### A look at defect formation energy and maximum shift of a host atom in point defects in crystals that contain titanium

None of the numbers below were measured. The defect formation energy and maximum shift of a host atom of these 7 point defects in crystals that contain titanium were calculated with SevenNet-0 in SevenNet 0.13.0.

```
crystal    crystal structure                                               defect  defect formation energy (eV)  max. shift of a host atom (Å)
Ti6NO2                 P-31m                     B interstitial, cell of 28 atoms                          -0.2                          0.104
ZrTiSi4                 F222                  Ti-on-Zr antisite, cell of 36 atoms                          -0.1                          0.082
Ti6Si2B                P-62m                   B-on-Si antisite, cell of 27 atoms                           1.3                          0.119
TiSi3C4                 P3m1                    Ti interstitial, cell of 33 atoms                           1.5                          0.797
Ba2TiSnO6               Amm2  O vacancy (next to 1 Sn and 1 Ti), cell of 29 atoms                           3.9                          0.326
TiGeO4                  Cmmm  O vacancy (next to 2 Ge and 1 Ti), cell of 23 atoms                           4.3                          0.233
Li4TiO4                 Cmcm                         Ti vacancy, cell of 35 atoms                          15.5                          0.326
```

The maximum shift of a host atom generally follows the defect formation energy. Crystals with a higher defect formation energy mostly show a larger maximum shift of a host atom, even if not all of them do. The trend does not hold for the O vacancy in TiGeO4 and the Ti interstitial in TiSi3C4. With 4.3 eV against 1.5 eV, the O vacancy in TiGeO4 is the one whose defect formation energy is higher, but its maximum shift of a host atom is smaller (0.233 Å against 0.797 Å). No crystal in the table exceeds the maximum shift of a host atom of the Ti interstitial in TiSi3C4, at 0.797 Å, and none falls below that of the Ti-on-Zr antisite in ZrTiSi4, at 0.082 Å.

The defect energies are for neutral defects, with atoms exchanged with the pure elements.